Using VASP and PBE, the band gap, ionisation energy and mean nearest-neighbour distance were calculated for 10 films with (11-20) faces. The results are tabulated below.

```
crystal            crystal structure    film  band gap (eV)  ionisation energy (eV)  mean nearest-neighbour distance (Å)
Al2SbP(11-20)                    R3m  12.4 Å          0.629                    4.87                               2.4477
NaSbSeS(11-20)                   R3m   4.1 Å          1.860                    4.72                               2.5551
In2SbP(11-20)                    R3m   6.7 Å          0.435                    4.85                               2.6441
BaCd2BiSb(11-20)                P3m1   9.9 Å          0.414                    3.70                               3.0324
Al3GaAs3P(11-20)                 R3m   4.0 Å          1.915                    5.61                               2.3803
Al3GaSb3As(11-20)                R3m   8.6 Å          0.828                    4.87                               2.6004
In3As2P(11-20)                  P3m1   4.3 Å          1.619                    5.20                               2.5741
GaInCu2O4(11-20)               P-3m1   4.8 Å          0.295                    4.70                               1.8841
GaAuTe2(11-20)                   R3m   4.5 Å          1.542                    5.38                               2.6245
InCuTe2(11-20)                  P3m1   6.6 Å          0.480                    4.80                               2.6157
```

The band gaps range from 0.295 eV for GaInCu2O4(11-20) to 1.915 eV for Al3GaAs3P(11-20). Taken as a whole, the entries with a larger band gap also show a higher ionisation energy in most cases. A case that does not fit is the comparison of NaSbSeS(11-20) (band gap 1.860 eV, ionisation energy 4.72 eV) with Al2SbP(11-20) (band gap 0.629 eV, ionisation energy 4.87 eV), where the larger band gap is accompanied by a lower ionisation energy. Averaged over the 3 crystals that contain arsenic, the band gap is 1.454 eV. The remaining crystals average 0.808 eV.